## Volume per atom, density and band gap of crystals that contain selenium

This table covers 6 crystals that contain selenium. Their volume per atom, density and band gap were calculated in the unnamed code at the PBE+D3(BJ) level. Unlike the other columns, the mean atomic mass follows directly from the formula. Usually, PBE+D3(BJ) gives band gaps smaller than those measured.

```
crystal	mean atomic mass (u)	volume per atom (Å³)	density (g/cm³)	band gap (eV)
CdSe (wurtzite)	96	28.6	5.56	0.63
ZnSe (zinc blende)	72	22.6	5.30	1.32
TiHSe2 (P-3m1)	52	15.1	5.69	0.00
SiSe2 (Ibam)	62	27.0	3.81	1.48
SnSe (CsCl type)	99	23.7	6.94	0.00
As2Se (I4_1/amd)	76	21.1	6.01	0.00
```

Broadly, a larger band gap goes with a lower density in this set.